We use VASP to calculate, with PBE+D3(BJ), the volume per atom and band gap of 17 crystals of space group Pmn2_1 that contain sulfur. The table collects the results.

| crystal | volume per atom (Å³) | band gap (eV) |
|---|---|---|
| CdSe4S | 31.0 | 0.53 |
| Sb2SeSI2 | 29.8 | 1.43 |
| BiSbS2I2 | 29.3 | 1.56 |
| Bi2S2ICl | 27.5 | 1.74 |
| BiSbS2Br2 | 26.5 | 1.70 |
| Bi2S2BrCl | 26.0 | 1.86 |
| Sb4Se5S | 26.0 | 0.82 |
| Sb4Se3S3 | 25.0 | 0.91 |
| WMoTe3S | 22.7 | 0.67 |
| SbAsS3 | 22.3 | 1.02 |
| WMoTe2SeS | 21.4 | 0.60 |
| WMoSe3S | 19.2 | 0.78 |
| Mo2Se3S | 19.1 | 0.71 |
| TaIrS4 | 18.6 | 0.24 |
| VReTeS3 | 18.3 | 0.27 |
| WS2 | 17.8 | 0.00 |
| ReMoSeS3 | 17.6 | 0.00 |

Where the band gap is larger, the volume per atom tends to be larger too. Compare SbAsS3 and CdSe4S. The band gap of SbAsS3 is larger, 1.02 eV against 0.53 eV, but its volume per atom is smaller: 22.3 Å³ against 31.0 Å³. On average, the volume per atom is 28.9 Å³ for the 3 crystals that contain iodine and 22.2 Å³ for the others. We find the largest volume per atom for CdSe4S, at 31.0 Å³, and the smallest volume per atom for ReMoSeS3, at 17.6 Å³.